I used UPET 0.3.1 with PET-MAD-S 1.6 to calculate the surface energy and mean nearest-neighbour distance of 17 films that contain phosphorus, and the table lists the results.

| crystal | crystal structure | film | surface energy (J/m²) | mean nearest-neighbour distance (Å) |
|---|---|---|---|---|
| NbVP2(010) | Imm2 | 9.9 Å | 2.781 | 2.41 |
| MnP(001) | Pnma | 11.6 Å | 2.572 | 2.24 |
| TaNbAsP(100) | Imm2 | 5.0 Å | 2.560 | 2.47 |
| Ta2AsP(100) | Imm2 | 10.1 Å | 2.535 | 2.49 |
| ZrVP(001) | Pnma | 15.6 Å | 2.441 | 2.51 |
| BP(110) | zinc blende | 19.2 Å | 2.124 | 1.95 |
| WP2(110) | C2/m | 5.8 Å | 1.424 | 2.37 |
| AlP(110) | zinc blende | 5.8 Å | 1.052 | 2.33 |
| ZnP2(001) | P2_1/c | 7.4 Å | 0.868 | 2.20 |
| Al3Ga2As4P(100) | I-4m2 | 8.0 Å | 0.806 | 2.41 |
| Al4InAs3P2(11-20) | R3m | 8.0 Å | 0.773 | 2.40 |
| InP(110) | zinc blende | 12.6 Å | 0.719 | 2.53 |
| GaInAsP(010) | Cm | 10.2 Å | 0.659 | 2.43 |
| Ga2AsP(11-20) | R3m | 3.9 Å | 0.614 | 2.33 |
| B2PN(11-20) | P3m1 | 4.3 Å | 0.573 | 1.60 |
| GaInP2(11-20) | P3m1 | 4.0 Å | 0.565 | 2.35 |
| In3Sb2P(11-20) | P3m1 | 4.5 Å | 0.401 | 2.65 |

At 2.781 J/m², the surface energy of NbVP2(010) is the highest in the set. The lowest surface energy belongs to In3Sb2P(11-20), with 0.401 J/m². I find no clear connection between the surface energy and the mean nearest-neighbour distance of these crystals.